The following table gives the effective hole mass, effective electron mass and volume per atom of 17 crystals that contain aluminium, as calculated with LDA in SIESTA.

```
crystal,hole mass (mₑ),electron mass (mₑ),volume per atom (Å³)
Al2In4As3P3 (Cm),0.1,0.069,24.6
AlGaIn2P4 (R3m),0.2,0.105,22.6
Al4Ga2In2Te3Se5 (Pm),0.2,0.146,27.3
Al4GaSb5 (Imm2),0.2,0.161,28.6
AlCd2AgS4 (I-42m),0.6,0.166,22.1
AlB7As8 (Imm2),0.7,0.210,18.4
AlGa2N3 (Imm2),0.5,0.239,10.8
Al2HgTe4 (I-4),0.2,0.252,30.2
Al3InCd2O8 (R-3m),1.7,0.267,11.0
Sc2Al3In3N8 (Cmm2),0.9,0.285,12.9
Mg2AlGa3O8 (R-3m),1.4,0.311,10.1
Al4AsP3 (P3m1),0.4,0.332,20.8
Sc2AlInN4 (P-4m2),5.3,0.343,13.2
Al4TeSe2S (R3m),0.3,0.406,24.8
YAl2GaN4 (C2/m),0.5,0.427,10.0
ScAlInN3 (P3m1),0.7,0.506,10.5
Al2TeSe (P-6m2),0.3,0.551,27.2
```

The volume per atom ranged from 10.0 Å³ for YAl2GaN4 to 30.2 Å³ for Al2HgTe4. On the whole, the effective hole mass decreased as the volume per atom increased, so that crystals with a larger volume per atom mostly had a smaller effective hole mass. A comparison of Sc2AlInN4 and YAl2GaN4 gave a contrary result: Sc2AlInN4 had a larger volume per atom (13.2 Å³, against 10.0 Å³ for YAl2GaN4), but its effective hole mass was larger (5.3 mₑ, against 0.5 mₑ). For the rest of the table the mean volume per atom was 22.3 Å³, whereas for the 5 crystals that contain nitrogen it was 11.5 Å³. LDA usually gives volumes slightly smaller than measured ones, and therefore densities that are slightly too high.